## Films that contain platinum and their calculated work function and surface energy

We consider 12 films that contain platinum. Their work function and surface energy were calculated at the r2SCAN level with the unnamed plane-wave code and are listed in the table.

| crystal | crystal structure | film | work function (eV) | surface energy (J/m²) |
|---|---|---|---|---|
| Li2PtSb(110) | F-43m | 18.0 Å | 4.060 | 0.702 |
| Al2Cu2Pt(001) | C2/m | 4.5 Å | 4.085 | 1.722 |
| Mg2PtSn(11-20) | P6_3/mmc | 11.5 Å | 4.156 | 0.877 |
| Mg2TaPt3(110) | P4/mmm | 8.1 Å | 4.474 | 1.899 |
| Al6CuPt2(100) | I4/mmm | 8.3 Å | 4.531 | 1.489 |
| Fe3Pt(311) | Cu3Au type | 4.4 Å | 4.537 | 2.216 |
| MnPt3(111) | Cu3Au type | 4.5 Å | 5.101 | 1.769 |
| Pt2Si(10-10) | P-62m | 11.2 Å | 5.123 | 1.564 |
| Pt3Ru2(10-11) | R-3m | 7.0 Å | 5.232 | 2.398 |
| PtRh(10-10) | R-3m | 3.9 Å | 5.278 | 2.219 |
| Pt3W(100) | I4/mmm | 5.9 Å | 5.331 | 2.621 |
| PdPt2(110) | I4/mmm | 7.8 Å | 5.463 | 1.943 |

Of all entries, PdPt2(110) shows the largest work function and Li2PtSb(110) the smallest, at 5.463 eV and 4.060 eV respectively. The work function and the surface energy broadly rise together: a larger work function usually goes with a higher surface energy. An example that departs from the trend is Pt2Si(10-10). Its work function of 5.123 eV lies above the 4.474 eV of Mg2TaPt3(110), yet its surface energy is lower: 1.564 J/m² against 1.899 J/m². Although the work function of Li2PtSb(110) (4.060 eV) is close to that of Al2Cu2Pt(001) (4.085 eV), their surface energies differ clearly, at 0.702 J/m² and 1.722 J/m².